## A comparison of surface energy and mean nearest-neighbour distance among films with (100) faces

Using PET-OMat-S+D3(BJ) calculations run in UPET 0.3.1, the surface energy and mean nearest-neighbour distance were determined for 6 films with (100) faces. The results are shown below.

| crystal | crystal structure | film | surface energy (J/m²) | mean nearest-neighbour distance (Å) |
|---|---|---|---|---|
| MgSiO3(100) | C2/m | 5.2 Å | 1.2 | 1.776 |
| NbP(100) | I4_1md | 5.0 Å | 3.3 | 2.463 |
| RuS2(100) | Pnnm | 9.0 Å | 2.0 | 2.216 |
| TaP2(100) | C2/m | 11.6 Å | 2.7 | 2.409 |
| BaCdSbF(100) | P4/nmm | 9.3 Å | 0.7 | 2.722 |
| YSc4N5(100) | C2/m | 14.1 Å | 3.3 | 2.152 |

The surface energy and the mean nearest-neighbour distance do not appear to be related in any consistent way for these crystals.